Table of density of states near the Fermi level, lattice parameter c, mean nearest-neighbour distance and Fermi velocity for a set of crystals of the CdI2 type

For this screening we calculated the density of states near the Fermi level, lattice parameter c, mean nearest-neighbour distance and Fermi velocity of 13 crystals of the CdI2 type using r2SCAN+D3(BJ) as implemented in VASP 6.6.1, and the results are collected in the table.

```
crystal	DOS within 0.2 eV of the Fermi level (states/eV per atom)	c (Å)	mean nearest-neighbour distance (Å)	mean Fermi velocity (×10⁵ m/s)
PtTe2	0.4	5.25	2.700	5.62
TiSe2	0.2	6.03	2.546	3.24
CoO2	0.7	4.28	1.857	1.83
TiTe2	0.4	6.54	2.762	4.05
NiSe2	0.4	4.91	2.381	4.99
PtSe2	0.2	5.21	2.514	3.38
ZrTe2	0.2	6.71	2.902	3.94
VTe2	0.7	6.49	2.709	2.45
VS2	0.7	5.78	2.335	3.10
NbS2	0.6	5.86	2.471	4.53
TaO2	0.7	4.68	2.070	3.05
RuSe2	1.2	5.29	2.478	2.89
RuS2	1.3	4.98	2.357	2.37
```

The density of states near the Fermi level and the Fermi velocity pull in opposite directions. A higher density of states near the Fermi level usually means a lower Fermi velocity. Not every crystal fits, though. NbS2 has a density of states near the Fermi level of 0.6 states/eV per atom against 0.2 states/eV per atom for TiSe2, but its Fermi velocity, at 4.53 ×10⁵ m/s, is higher than the 3.24 ×10⁵ m/s of TiSe2. The same happens with PtTe2 and PtSe2. Although PtTe2 has the higher density of states near the Fermi level of the two (0.4 states/eV per atom versus 0.2 states/eV per atom), its Fermi velocity is higher, with 5.62 ×10⁵ m/s for PtTe2 against 3.38 ×10⁵ m/s for PtSe2. PtTe2 stands out with the highest Fermi velocity in the table (5.62 ×10⁵ m/s), and CoO2 has the lowest Fermi velocity (1.83 ×10⁵ m/s).